### Band gaps of crystals that contain rubidium

For 12 crystals that contain rubidium, band gaps were calculated with PBEsol using CP2K 2026.2 and are tabulated below. The crystal structures had been relaxed with r2SCAN before these calculations. The mean atomic mass requires no calculation, only the formula.

```
crystal,band gap (eV),mean atomic mass (u)
RbAuI3 (C2/m),0.7,133
Rb3K3Bi2 (P-6m2),0.0,99
RbPt2S3 (R-3m),1.2,95
RbAuCl3 (C2/m),0.8,78
RbHgF3 (cubic perovskite),0.3,69
Rb3W2Cl9 (P6_3/mmc),1.2,67
Rb2Sr8Si3S5 (Fmm2),0.0,62
RbCdF3 (cubic perovskite),3.0,51
Rb8SiGeO8 (P1),2.4,51
Rb2PdF6 (Fm-3m),2.2,43
RbKNb2O6 (R3m),2.4,41
RbMgF3 (cubic perovskite),7.1,33
```

Mean band gap: 3.1 eV for the 4 crystals that contain fluorine, 1.1 eV for the rest. As the band gap rises, the mean atomic mass mostly falls. Compared with Rb2Sr8Si3S5, RbPt2S3 has the larger band gap (1.2 eV against 0.0 eV), yet its mean atomic mass of 95 u is higher than the 62 u of Rb2Sr8Si3S5. The band gaps here, from PBEsol, are likely smaller than measured values.